Formation energy, Debye temperature and estimated Vickers hardness of crystals that contain indium

The table holds 9 crystals that contain indium with their formation energy, Debye temperature and estimated Vickers hardness, all calculated with MACE-MPA-0 using MACE 0.3.16.

\begin{tabular}{lrrr}
\hline
crystal & formation energy (eV/atom) & elastic Debye temperature (K) & estimated Vickers hardness (GPa) \\
\hline
AlGaInN3 (Cc) & -0.626 & 559.93 & 13.0 \\
Al3In2As2P3 (Cm) & -0.422 & 345.25 & 5.2 \\
GaIn2As2P (Cm) & -0.275 & 254.63 & 3.9 \\
GaIn2P3 (P3m1) & -0.267 & 303.75 & 4.7 \\
In3As2P (Pmm2) & -0.242 & 233.21 & 3.5 \\
Al6InSb5P2 (R3m) & -0.204 & 269.88 & 3.7 \\
In4SbAs2P (Pmm2) & -0.198 & 210.98 & 3.1 \\
AlIn3Sb2P2 (Cmm2) & -0.189 & 233.65 & 3.4 \\
AlGaIn2Sb4 (P3m1) & -0.131 & 209.69 & 3.2 \\
\hline
\end{tabular}

Of all rows, AlGaIn2Sb4 shows the highest formation energy, at −0.131 eV/atom. The lowest formation energy belongs to AlGaInN3, at −0.626 eV/atom. I see a tendency for the formation energy to be lower where the estimated Vickers hardness is higher. I note GaIn2P3 as an exception. Against GaIn2As2P, it has the higher estimated Vickers hardness (4.7 GPa against 3.9 GPa), while its formation energy is higher (−0.267 eV/atom against −0.275 eV/atom). I split the table: the 4 crystals that contain antimony average −0.180 eV/atom in formation energy, the remaining ones −0.366 eV/atom.